Table of effective hole mass, density and volume per atom for crystals of space group R-3m

The table below lists effective hole mass, density and volume per atom for 6 crystals of space group R-3m. All values were calculated at the WC level with SIESTA.

| crystal | hole mass (mₑ) | density (g/cm³) | volume per atom (Å³) |
|---|---|---|---|
| Sc4In3N7 | 0.42 | 6.2 | 11.91 |
| InAlN2 | 0.68 | 6.6 | 10.65 |
| Sc5Ga2N7 | 0.67 | 5.1 | 10.75 |
| AlGa3Ag4O8 | 0.72 | 6.9 | 11.89 |
| Li2HCl | 0.78 | 1.6 | 12.97 |
| NaLaSe2 | 1.15 | 4.7 | 27.96 |

Crystals with a higher density tend to have a smaller volume per atom, though not in every case. Sc4In3N7 and Sc5Ga2N7 do not follow this tendency. Sc4In3N7 has the higher density (6.2 g/cm³ against 5.1 g/cm³), but its volume per atom (11.91 Å³) is larger than that of Sc5Ga2N7 (10.75 Å³). Despite its larger volume per atom, Sc4In3N7 has the higher density. Its atoms are heavier on average (44.45 u against 33.02 u for Sc5Ga2N7), and density is mean atomic mass divided by volume per atom. Of the crystals listed, AlGa3Ag4O8 has the highest density, at 6.9 g/cm³, and Li2HCl the lowest, at 1.6 g/cm³.